## Volume per atom and formation energy of crystals of space group Pm

The table lists volume per atom and formation energy for 12 crystals of space group Pm, calculated with PBEsol in CP2K. Atomic masses were taken from the formulas. They are not calculation output.

```
crystal      volume per atom (Å³)  mean atomic mass (u)  formation energy (eV/atom)
Pt4SiPb3                     20.7                178.75                       -0.15
Co3PtSi2Ge2                  13.1                 71.66                       -0.39
Pt4SiSn3                     18.8                145.57                       -0.44
MnCo2NiB4                     7.7                 34.34                       -0.45
ZnCd3Te2Se2                  30.2                101.97                       -0.45
Ti2Ni2Si3Ge                  13.8                 46.25                       -0.46
Pt4SiGe3                     16.2                128.29                       -0.53
CoNi2PtSi4                   12.6                 60.47                       -0.61
Al5NiCuRu3                   13.0                 56.04                       -0.61
Ti3PtSi4                     14.6                 56.38                       -0.66
Hf3Pt4Si                     17.5                167.98                       -1.05
La2LuYO6                     14.5                 63.77                       -3.48
```

In this set, formation energy does not follow mean atomic mass in any clear way. At the top of the formation energy range is Pt4SiPb3 with -0.15 eV/atom. At the bottom is La2LuYO6 with -3.48 eV/atom.